### Calculated maximum zone-centre phonon frequency without LO shift, minimum optical phonon frequency and density for crystals of three elements

This entry records maximum zone-centre phonon frequency without LO shift, minimum optical phonon frequency and density for 9 crystals of three elements. None of the values are measured: each comes from a PET-OMAD-S calculation in UPET 0.3.1.

```
crystal            max. phonon at Γ, no LO shift (cm⁻¹)  min. optical phonon at Γ (cm⁻¹)  density (g/cm³)
GaPt6As (P4/mmm)                                 181.94                              −62            18.17
In2AuSn2 (I4mm)                                  115.74                               21             9.27
Ba4Ta2O9 (P6_3/m)                                778.21                               35             6.66
Pb7SeS6 (C2/m)                                   209.20                               36             7.82
SiSnC (Cm)                                       978.06                               79             5.30
AlIn2P3 (P-3m1)                                  256.34                               90             5.14
ZrZnCu2 (Heusler)                                224.05                              134             8.21
LiGa2Pd (Heusler)                                350.76                              144             7.47
AlGaCo2 (Heusler)                                335.29                              225             7.86
```

There is a general tendency in the table for a higher maximum zone-centre phonon frequency without LO shift to go with a lower density, although it does not hold for every pair. Ba4Ta2O9 goes against this: its maximum zone-centre phonon frequency without LO shift is higher than that of AlIn2P3 (778.21 cm⁻¹ against 256.34 cm⁻¹), yet its density is higher (6.66 g/cm³ against 5.14 g/cm³). The maximum zone-centre phonon frequency without LO shift is highest for SiSnC (978.06 cm⁻¹) and lowest for In2AuSn2 (115.74 cm⁻¹). Phonon frequencies listed as negative are imaginary frequencies written in the usual way, and they show that this form of the structure is not stable.